Below are 8 films with (11-20) faces. Their density of states near the Fermi level and work function come from PBE calculations carried out in SIESTA 5.4.2. The structures used here had first been relaxed with PBEsol.

```
crystal,crystal structure,film,DOS within 0.2 eV of the Fermi level (states/eV per atom),work function (eV)
TaSiC2(11-20),P3m1,9.6 Å,0.29,3.810
NbN(11-20),NiAs type,8.9 Å,0.41,3.572
TaMoN2(11-20),P3m1,7.7 Å,0.45,3.681
In2Ni2Au(11-20),P3m1,8.6 Å,0.54,4.193
WP(11-20),WC type,6.4 Å,0.58,4.392
Al4CuPt(11-20),R-3m,4.1 Å,0.61,4.307
TiTaSi2(11-20),P-6m2,7.3 Å,0.74,3.201
Ti(11-20),P6/mmm,6.8 Å,1.82,3.753
```

The density of states near the Fermi level does not follow the work function in any clear way here. The density of states near the Fermi level ranges from 0.29 states/eV per atom for TaSiC2(11-20) to 1.82 states/eV per atom for Ti(11-20).